The following table gives the Young's modulus, volume per atom, density and Debye temperature for 13 crystals that contain indium. These values come from PET-OMAD-S calculations carried out in UPET 0.3.1.

```
crystal              Young's modulus (GPa)  volume per atom (Å³)  density (g/cm³)  elastic Debye temperature (K)
Al3InAs4 (Pm)                        82.83                  24.1             4.27                          316.1
AlIn4As3P2 (Cm)                      73.82                  25.9             4.96                          269.2
Al2GaIn2SbAs4 (Cm)                   73.59                  26.1             4.94                          269.7
AlIn3As4 (P3m1)                      67.81                  26.9             5.19                          249.2
AlGa2In2N5 (C222_1)                 193.69                  12.7             6.08                          498.6
GaInSb2 (I-42d)                      56.38                  31.4             5.66                          206.9
Sc3Ga3In2N8 (Pm)                    136.78                  13.4             5.33                          435.7
AlGa2InSb4 (P-42m)                   65.54                  30.1             5.29                          234.8
AlIn5Sb4As2 (Pm)                     56.96                  31.4             5.45                          211.6
Al8In2Sb5P5 (Cm)                     76.02                  25.2             3.98                          308.1
GaIn3AsN3 (Amm2)                    107.56                  17.1             6.43                          324.5
YAl2InN4 (Cm)                       108.06                  13.5             4.84                          402.6
In4Sb3As (P-43m)                     53.52                  32.9             5.67                          198.0
```

AlGa2In2N5 has the highest Debye temperature in the table, and In4Sb3As has the lowest Debye temperature. Where the Debye temperature is higher, the Young's modulus is usually higher too. Al2GaIn2SbAs4 departs from this trend. Its Debye temperature is higher than that of AlIn4As3P2 (269.7 K against 269.2 K), yet its Young's modulus is lower (73.59 GPa against 73.82 GPa).